Calculated band gaps of crystals of space group Cm

We look at 16 crystals of space group Cm. The table gives their band gaps. The values were calculated in GPAW 26.7.0 with LDA. The atomic positions and cells had already been relaxed with r2SCAN. Note the mean atomic mass column. It is taken from the formula, not from the calculations.

| crystal | band gap (eV) | mean atomic mass (u) |
|---|---|---|
| Ge3Sn2 | 0.00 | 91.06 |
| Mg3Zn2CdTe6 | 1.35 | 90.14 |
| Ta3NbCN3 | 0.00 | 86.22 |
| ZnCdSe2 | 0.56 | 83.93 |
| ZnGaAgSe3 | 0.00 | 79.98 |
| Al2InBiP2 | 0.35 | 73.29 |
| Ga6As5P | 0.52 | 68.66 |
| ZnCd3S4 | 1.00 | 66.36 |
| Ga6SbAs2P3 | 0.24 | 65.24 |
| Si5Ge3PbC3 | 0.00 | 50.13 |
| Si3Ge4C | 0.00 | 48.35 |
| Al4As3P | 1.58 | 45.46 |
| Li3AlGa2Se3S3 | 0.72 | 43.36 |
| GaAlP2 | 1.52 | 39.66 |
| TiAl4Co2 | 0.00 | 39.09 |
| Si7C | 0.00 | 26.08 |

On average, the band gap is 0.00 eV for the crystals that contain carbon, of which there are 4. It is 0.65 eV for the rest. The band gap and the mean atomic mass show no clear relation in this table.

The band gaps here come from LDA. These are usually smaller than measured band gaps.